Formation energy, density of states near the Fermi level, density and volume per atom of crystals that contain nitrogen from calculation

Calculations with LDA in SIESTA 5.4.2 supply the formation energy, density of states near the Fermi level, density and volume per atom of the 16 crystals that contain nitrogen gathered in the following table. These calculations leave open whether all of the crystals can be made. Some of them exist only on paper.

```json
[
  {"crystal": "LiAgGeN2", "structure": "P-4m2", "formation energy (eV/atom)": -0.104, "DOS within 0.2 eV of the Fermi level (states/eV per atom)": 0.152, "density (g/cm³)": 6.1, "volume per atom (Å³)": 11.697},
  {"crystal": "AlGa4Sb3N2", "structure": "R3m", "formation energy (eV/atom)": -0.025, "DOS within 0.2 eV of the Fermi level (states/eV per atom)": 0.184, "density (g/cm³)": 5.6, "volume per atom (Å³)": 20.653},
  {"crystal": "B2SbN", "structure": "R3m", "formation energy (eV/atom)": 0.482, "DOS within 0.2 eV of the Fermi level (states/eV per atom)": 0.190, "density (g/cm³)": 5.6, "volume per atom (Å³)": 11.701},
  {"crystal": "Au4NCl", "structure": "I-4m2", "formation energy (eV/atom)": 0.483, "DOS within 0.2 eV of the Fermi level (states/eV per atom)": 0.200, "density (g/cm³)": 13.2, "volume per atom (Å³)": 17.533},
  {"crystal": "Al3SbN2", "structure": "P3m1", "formation energy (eV/atom)": -1.062, "DOS within 0.2 eV of the Fermi level (states/eV per atom)": 0.201, "density (g/cm³)": 4.3, "volume per atom (Å³)": 14.876},
  {"crystal": "GaInSbN", "structure": "R3m", "formation energy (eV/atom)": -0.265, "DOS within 0.2 eV of the Fermi level (states/eV per atom)": 0.216, "density (g/cm³)": 6.9, "volume per atom (Å³)": 19.306},
  {"crystal": "ZrHfCN", "structure": "R3m", "formation energy (eV/atom)": -1.777, "DOS within 0.2 eV of the Fermi level (states/eV per atom)": 0.234, "density (g/cm³)": 10.3, "volume per atom (Å³)": 11.867},
  {"crystal": "GaIn2SbN2", "structure": "P3m1", "formation energy (eV/atom)": -0.258, "DOS within 0.2 eV of the Fermi level (states/eV per atom)": 0.235, "density (g/cm³)": 6.8, "volume per atom (Å³)": 18.225},
  {"crystal": "Zr3HfN4", "structure": "P-6m2", "formation energy (eV/atom)": -2.395, "DOS within 0.2 eV of the Fermi level (states/eV per atom)": 0.280, "density (g/cm³)": 9.2, "volume per atom (Å³)": 11.521},
  {"crystal": "Zr5CN4", "structure": "I4/m", "formation energy (eV/atom)": -2.160, "DOS within 0.2 eV of the Fermi level (states/eV per atom)": 0.286, "density (g/cm³)": 7.4, "volume per atom (Å³)": 11.837},
  {"crystal": "Ti4CN3", "structure": "Cmmm", "formation energy (eV/atom)": -2.088, "DOS within 0.2 eV of the Fermi level (states/eV per atom)": 0.347, "density (g/cm³)": 5.5, "volume per atom (Å³)": 9.293},
  {"crystal": "TaRuN2", "structure": "P3m1", "formation energy (eV/atom)": -0.749, "DOS within 0.2 eV of the Fermi level (states/eV per atom)": 0.371, "density (g/cm³)": 10.7, "volume per atom (Å³)": 12.076},
  {"crystal": "ZrTiN2", "structure": "R-3m", "formation energy (eV/atom)": -2.363, "DOS within 0.2 eV of the Fermi level (states/eV per atom)": 0.375, "density (g/cm³)": 6.7, "volume per atom (Å³)": 10.429},
  {"crystal": "VWN", "structure": "R3m", "formation energy (eV/atom)": -0.913, "DOS within 0.2 eV of the Fermi level (states/eV per atom)": 0.614, "density (g/cm³)": 12.6, "volume per atom (Å³)": 10.941},
  {"crystal": "ZrTaCN", "structure": "P3m1", "formation energy (eV/atom)": -1.082, "DOS within 0.2 eV of the Fermi level (states/eV per atom)": 0.697, "density (g/cm³)": 10.8, "volume per atom (Å³)": 11.508},
  {"crystal": "TaV3N4", "structure": "R-3m", "formation energy (eV/atom)": -1.634, "DOS within 0.2 eV of the Fermi level (states/eV per atom)": 0.701, "density (g/cm³)": 9.1, "volume per atom (Å³)": 8.847}
]
```

At the top of the range in density of states near the Fermi level stands TaV3N4 with 0.701 states/eV per atom, while LiAgGeN2, with 0.152 states/eV per atom, sits at the bottom. Broadly, the density of states near the Fermi level and the volume per atom move in opposite directions, with some exceptions. One exception is GaIn2SbN2: its density of states near the Fermi level is higher than that of LiAgGeN2 (0.235 states/eV per atom against 0.152 states/eV per atom), yet its volume per atom, 18.225 Å³, is larger than that of LiAgGeN2, 11.697 Å³. For the 3 crystals that contain tantalum, the density of states near the Fermi level averages 0.590 states/eV per atom, whereas the other crystals average 0.270 states/eV per atom. Despite almost equal densities of states near the Fermi level, 0.234 states/eV per atom for ZrHfCN and 0.235 states/eV per atom for GaIn2SbN2, the two differ clearly in volume per atom: 11.867 Å³ against 18.225 Å³.